### Mean nearest-neighbour distance, net spin moment per atom and work function of films with (11-20) faces

For 10 films with (11-20) faces, we calculated the mean nearest-neighbour distance, net spin moment per atom and work function using PBEsol as implemented in Quantum ESPRESSO, and the results are collected here.

```
crystal         crystal structure                   film  mean nearest-neighbour distance (Å)  net moment per atom (μB)  work function (eV)
MnTe(11-20)              wurtzite                  6.6 Å                                2.662                     2.480                 4.7
FePd(11-20)                  R-3m                  5.3 Å                                2.486                     1.654                 4.5
MnBi(11-20)             NiAs type                  4.2 Å                                2.717                     1.651                 4.2
CoRh(11-20)               WC type                  7.9 Å                                2.452                     1.344                 4.5
CoNi(11-20)               WC type                  4.9 Å                                2.371                     1.301                 4.6
CoPd(11-20)               WC type                  5.3 Å                                2.397                     1.164                 4.7
CrCuS2(11-20)                 R3m                  6.9 Å                                2.227                     0.750                 4.8
Nb3V2N5(11-20)                  –  7 Å, V at the surface                                2.076                     0.310                 4.1
CoPtO2(11-20)                R-3m                  7.0 Å                                1.885                     0.183                 4.6
CoPdO2(11-20)                R-3m                  7.0 Å                                1.879                     0.182                 4.7
```

In this set, the net spin moment per atom spans 0.182 μB (CoPdO2(11-20)) to 2.480 μB (MnTe(11-20)). The net spin moment per atom and the mean nearest-neighbour distance broadly rise together: where the net spin moment per atom is larger, the mean nearest-neighbour distance is mostly larger. An exception appears for MnTe(11-20) and MnBi(11-20), where MnTe(11-20) has the larger net spin moment per atom (2.480 μB against 1.651 μB) but a smaller mean nearest-neighbour distance (2.662 Å against 2.717 Å).